# Computed minimum optical phonon frequency and maximum zone-centre phonon frequency without LO shift for a set of crystals of three elements

The following table contains calculated minimum optical phonon frequency and maximum zone-centre phonon frequency without LO shift for 14 crystals of three elements. All calculations used PBEsol and were run in SIESTA.

```
crystal                    min. optical phonon at Γ (cm⁻¹)  max. phonon at Γ, no LO shift (cm⁻¹)
RuMoN2 (P-3m1)                                        67.0                                   546
LiAlSn (half-Heusler)                                267.3                                   305
TiAlAu (half-Heusler)                                233.1                                   290
B2SbN (P3m1)                                        −128.6                                   962
Sc2ZnSi (P4/mmm)                                     147.0                                   284
Si3CO8 (Cmmm)                                       −642.5                                   959
SrAuH3 (cubic perovskite)                             88.2                                   986
CaTaO3 (cubic perovskite)                            −68.5                                   684
Mg4TeSe3 (P-43m)                                      66.6                                   322
LiCuSi (P-62m)                                       127.9                                   449
NaHO (P2_1/m)                                       −374.6                                  3615
NaInS2 (R-3m)                                        133.9                                   282
AlInAs2 (P3m1)                                        52.1                                   347
InCu3O2 (R-3m)                                        58.0                                   596
```

The maximum zone-centre phonon frequency without LO shift ranges from 282 cm⁻¹ for NaInS2 to 3615 cm⁻¹ for NaHO. As a rule, though not in every case, the maximum zone-centre phonon frequency without LO shift is lower for crystals whose minimum optical phonon frequency is higher.

The trend does not hold for SrAuH3 and AlInAs2. The minimum optical phonon frequency is higher for SrAuH3 (88.2 cm⁻¹) than for AlInAs2 (52.1 cm⁻¹), but the maximum zone-centre phonon frequency without LO shift of SrAuH3, 986 cm⁻¹, is higher than the 347 cm⁻¹ of AlInAs2. The 4 crystals that contain oxygen have a mean maximum zone-centre phonon frequency without LO shift of 1464 cm⁻¹, compared with 477 cm⁻¹ for the remainder.

The table follows the usual convention of reporting imaginary phonon frequencies as negative values. A structure with such a frequency is not stable in this form.